Calculated minimum direct gaps for crystals that contain tellurium

The table lists the minimum direct gaps of 7 crystals that contain tellurium, calculated with LC-ωPBE in the unnamed plane-wave code. Before these calculations, the structures had been relaxed with another method, r2SCAN. The mean atomic mass is not a result of the calculations. It follows directly from the formula.

| crystal | mean atomic mass (u) | minimum direct gap (eV) |
|---|---|---|
| ZnAlSbTe (R3m) | 85.4 | 6.4 |
| Zn5Te4Se (R3m) | 91.6 | 6.0 |
| BeCd5Te4Se2 (P3m1) | 103.3 | 5.5 |
| MgCd5Te4Se2 (P3m1) | 104.6 | 5.7 |
| ZnCd5Te4Se2 (P3m1) | 108.0 | 5.5 |
| Cd5HgTe4Se2 (P3m1) | 119.2 | 5.1 |
| Hg5Te4Se (R3m) | 159.2 | 3.8 |

- On the whole, the minimum direct gap is smaller where the mean atomic mass is higher.
- The tendency does not hold for MgCd5Te4Se2 and BeCd5Te4Se2: MgCd5Te4Se2 has the higher mean atomic mass, 104.6 u against 103.3 u, but a larger minimum direct gap, 5.7 eV against 5.5 eV.
- For the 3 crystals that contain zinc, the minimum direct gap averages 6.0 eV. The other crystals average 5.0 eV.